Calculated maximum atomic spin moment and maximum gap near the Fermi level of point defects in crystals that contain potassium

The following entries cover 8 point defects in crystals that contain potassium. Their maximum atomic spin moment and maximum gap near the Fermi level are calculated values, obtained with PBEsol in CP2K.

| crystal | crystal structure | defect | max. spin moment of an atom (μB) | max. gap near the Fermi level (eV) |
|---|---|---|---|---|
| KCl | rock salt | Se-doped, cell of 32 atoms | 0.93 | 3.7 |
| RbKIBr | P4/mmm | I vacancy, cell of 31 atoms | 0.19 | 3.2 |
| K2CdSe2O6 | R-3m | 12.5% Sr | 0.73 | 2.3 |
| K3NaS2O8 | P-3m1 | H interstitial, cell of 29 atoms | 0.39 | 1.9 |
| K2TaNbO6 | P4/mmm | O vacancy (next to 2 Nb), cell of 29 atoms | 0.00 | 1.8 |
| KNbO3 | R3m | Ir-doped, cell of 45 atoms | 0.99 | 1.1 |
| KLuS2 | C2/m | Bi-doped, −1.5% biaxial strain in the (10-10) plane, cell of 36 atoms | 0.60 | 0.8 |
| KTaO3 | cubic perovskite | As-doped, cell of 40 atoms | 0.91 | 0.5 |

Sorting the crystals by maximum atomic spin moment leaves the maximum gap near the Fermi level without any clear pattern.